# Computed work function and density of states near the Fermi level of some films with (110) faces

Calculations with LDA in CP2K give the work function and density of states near the Fermi level of the 12 films with (110) faces collected in the table. The calculations use structures that had previously been relaxed with PBEsol.

```
crystal	crystal structure	film	work function (eV)	DOS within 0.2 eV of the Fermi level (states/eV per atom)
Zr2Cu(110)	I4/mmm	6.8 Å	4.2	1.371
Ti2AlMo(110)	Heusler	6.7 Å	4.7	1.123
MnAl(110)	P4/mmm	7.7 Å	4.7	0.897
CdCoNiGe(110)	P4mm	6.0 Å	4.7	0.830
ZrTiS2(110)	P4mm	9.8 Å	3.7	0.750
TiVN2(110)	P4/mmm	10.3 Å	3.9	0.679
CoSi2(110)	fluorite	3.8 Å	5.0	0.642
ZrN(110)	rock salt	8.0 Å	3.3	0.525
ZrTi2N3(110)	I4/mmm	4.4 Å	2.8	0.493
Zn2FeO3(110)	–	9 Å, Fe at the surface	4.0	0.427
CoNiSi4(110)	I4_1/amd	7.6 Å	5.2	0.390
CoNi2Si6(110)	Immm	12.3 Å	5.0	0.196
```

Of all the crystals listed, Zr2Cu(110) has the highest density of states near the Fermi level (1.371 states/eV per atom) and CoNi2Si6(110) the lowest (0.196 states/eV per atom). In this table, density of states near the Fermi level and work function show no clear relation to each other. The 3 crystals that contain silicon have a mean density of states near the Fermi level of 0.409 states/eV per atom, the others one of 0.788 states/eV per atom.